Mean nearest-neighbour distance, Debye temperature and formation energy of crystals of four elements

For 20 crystals of four elements, the mean nearest-neighbour distance, Debye temperature and formation energy were calculated with PET-MAD-S 1.6+D3(BJ) using UPET 0.3.1. The values are given below. Unlike the other columns, the mean atomic mass is taken from the formula rather than from the calculations.

```
crystal,structure,mean nearest-neighbour distance (Å),elastic Debye temperature (K),formation energy (eV/atom),mean atomic mass (u)
HfSi2Ge3N8,C2,1.770,583,-0.77,40.3
Be2GaCuS4,I-42m,2.159,479,-1.02,34.9
Zn2GaCuS4,I-42m,2.292,344,-0.91,49.0
YScInN3,Pmmm,2.309,603,-1.43,48.5
GaIn2As2N,I-4m2,2.332,299,-0.19,77.2
Al4SbAsP2,Pmm2,2.429,399,-0.51,45.8
Zn2Cd4TeS5,C2,2.439,229,-0.83,72.4
Ga3In2As4P,R3m,2.450,293,-0.40,76.9
AlInAsP,P3m1,2.466,320,-0.46,61.9
ZrTiPt2Si2,Pmn2_1,2.510,388,-1.17,97.6
ZrHf3Sn4S16,P2/m,2.552,281,-1.21,67.3
ZnHgTeSe,R3m,2.591,173,-0.40,118.1
In3SbAsP,Imm2,2.633,232,-0.28,95.4
Li2LaBiS4,C2/m,2.683,263,-1.57,61.3
MgZnCd2Te4,I-4,2.700,179,-0.68,103.1
AlGaIn2Sb4,I-42m,2.702,218,-0.20,101.7
MgZnCd4Te6,Cm,2.747,166,-0.63,108.7
CdAg2SnTe4,I-42m,2.777,135,-0.24,119.7
K2Ca2BrCl5,Cmmm,2.818,189,-2.55,41.6
Rb2Ca2BrCl5,Cmmm,2.879,236,-2.59,50.8
```

Debye temperature and mean nearest-neighbour distance run roughly against each other: the crystals with a higher Debye temperature mostly have a smaller mean nearest-neighbour distance. An exception is found for Rb2Ca2BrCl5 and ZnHgTeSe: Rb2Ca2BrCl5 has the higher Debye temperature of the two (236 K against 173 K), yet its mean nearest-neighbour distance is larger (2.879 Å against 2.591 Å).

A further exception is found for ZrHf3Sn4S16 and Zn2Cd4TeS5: ZrHf3Sn4S16 has the higher Debye temperature of the two (281 K against 229 K), yet its mean nearest-neighbour distance is larger (2.552 Å against 2.439 Å). The lowest Debye temperature is obtained for CdAg2SnTe4 (135 K) and the highest Debye temperature for YScInN3 (603 K). When only the 3 crystals that contain nitrogen are considered, the mean Debye temperature is 495 K. The rest average 266 K.